**Calculated formation energy and density of states near the Fermi level of crystals that contain arsenic**

The formation energy and density of states near the Fermi level of 15 crystals that contain arsenic are collected here. Each value is the result of a calculation with PBEsol in VASP.

```
crystal	structure	formation energy (eV/atom)	DOS within 0.2 eV of the Fermi level (states/eV per atom)
In2BAsN2	Imm2	-0.1211	0.025
In4As2PN	R3m	-0.0008	0.095
In4AsN3	Cm	0.1115	0.115
La5As4P	Immm	-1.5417	0.119
ZrZn4As2P2	P4/mmm	-0.2680	0.184
Ag5AsBr2	R-3m	-0.0060	0.211
Cd6SbAs3	R-3m	0.1276	0.269
AuSiAs	half-Heusler	0.1957	0.296
Y2TlAs3	P-6m2	-0.7695	0.327
Cu2PbAsP	P4mm	0.0836	0.340
SrAu2As2	P4/nmm	-0.5298	0.361
AlAs2P2N	P3m1	0.3106	0.369
La2GaPt2As	Imm2	-1.1396	0.485
AlFeAs2Se6	R3m	-0.0758	0.510
LaRu3As2	P6/mmm	-0.5078	0.660
```

The density of states near the Fermi level is highest for LaRu3As2, at 0.660 states/eV per atom, and lowest for In2BAsN2, at 0.025 states/eV per atom. Knowing the formation energy of a crystal here says little about its density of states near the Fermi level. Of the crystals listed, 3 contain indium. Their mean density of states near the Fermi level is 0.078 states/eV per atom, while the remaining crystals average 0.344 states/eV per atom.